## Table of density, mean nearest-neighbour distance and formation energy for crystals of space group P4/nmm

We have now calculated the density, mean nearest-neighbour distance and formation energy for 18 crystals of space group P4/nmm, using PET-OMAD-S in UPET 0.3.1, and the results are collected in the table. The mean atomic mass needs no calculation, since the formula fixes it.

| crystal | density (g/cm³) | mean nearest-neighbour distance (Å) | formation energy (eV/atom) | mean atomic mass (u) |
|---|---|---|---|---|
| LaIr2As2 | 12.1 | 2.626 | -0.7573 | 135 |
| TaVN | 12.0 | 2.103 | -1.0170 | 82 |
| HfNbC2 | 10.6 | 2.230 | -0.8407 | 74 |
| ZrTaSi | 9.3 | 2.730 | -0.7564 | 100 |
| HfAgSi2 | 8.8 | 2.678 | -0.3889 | 86 |
| TiTaSi | 8.7 | 2.594 | -0.5587 | 86 |
| ZrAg | 8.5 | 2.874 | -0.1482 | 100 |
| RuSi | 8.3 | 2.391 | -0.5340 | 65 |
| Ti2Pd | 7.1 | 2.663 | -0.3369 | 67 |
| TiCu | 6.7 | 2.565 | -0.1593 | 56 |
| ZrS | 5.9 | 2.590 | -1.6335 | 62 |
| NaCuTe | 5.4 | 2.830 | -0.4471 | 71 |
| LiZnSb | 5.3 | 2.756 | -0.3241 | 65 |
| KAgTe | 5.2 | 3.083 | -0.5891 | 92 |
| NaZnSb | 4.9 | 2.900 | -0.2918 | 70 |
| CaZn2Si2 | 4.3 | 2.568 | -0.3094 | 45 |
| LiZn2Al2 | 3.7 | 2.581 | 0.0044 | 38 |
| NaGaSi | 3.2 | 2.753 | -0.0366 | 40 |

As a rough rule here, the higher the density, the lower the formation energy. The trend does not hold for ZrAg compared with KAgTe. With 8.5 g/cm³ against 5.2 g/cm³, ZrAg has the higher density, but its formation energy of -0.1482 eV/atom is higher than that of KAgTe, which is -0.5891 eV/atom. Splitting the table, we find a mean formation energy of -0.8460 eV/atom for the 3 crystals that contain zirconium and -0.4391 eV/atom for the others.